# Net spin moment per atom and mean nearest-neighbour distance of films with (110) faces that contain tin

For 6 films with (110) faces that contain tin, this entry gives net spin moment per atom and mean nearest-neighbour distance as obtained from PBE calculations in VASP 6.6.1.

| crystal | crystal structure | film | net moment per atom (μB) | mean nearest-neighbour distance (Å) |
|---|---|---|---|---|
| MnNi2Sn(110) | Heusler | 6.4 Å | 1.128 | 2.5539 |
| AlFe2Sn(110) | – | 8 Å, Sn at the surface | 1.043 | 2.5636 |
| CoRu2Sn(110) | Heusler | 4.4 Å | 0.724 | 2.5122 |
| ZnFeNiSn(110) | P4mm | 6.4 Å | 0.644 | 2.5444 |
| VCo2Sn(110) | Heusler | 6.4 Å | 0.349 | 2.5174 |
| TiCo2Sn(110) | Heusler | 8.6 Å | 0.240 | 2.4825 |

Between TiCo2Sn(110), at 0.240 μB, and MnNi2Sn(110), at 1.128 μB, lie all other net spin moments per atom of the table. A larger mean nearest-neighbour distance goes, on the whole, with a larger net spin moment per atom. AlFe2Sn(110) runs against this tendency: its mean nearest-neighbour distance of 2.5636 Å is larger than that of MnNi2Sn(110) (2.5539 Å), yet its net spin moment per atom, 1.043 μB, is smaller than the 1.128 μB of MnNi2Sn(110). Among the 3 crystals that contain cobalt, the net spin moment per atom averages 0.438 μB. The remaining crystals average 0.938 μB.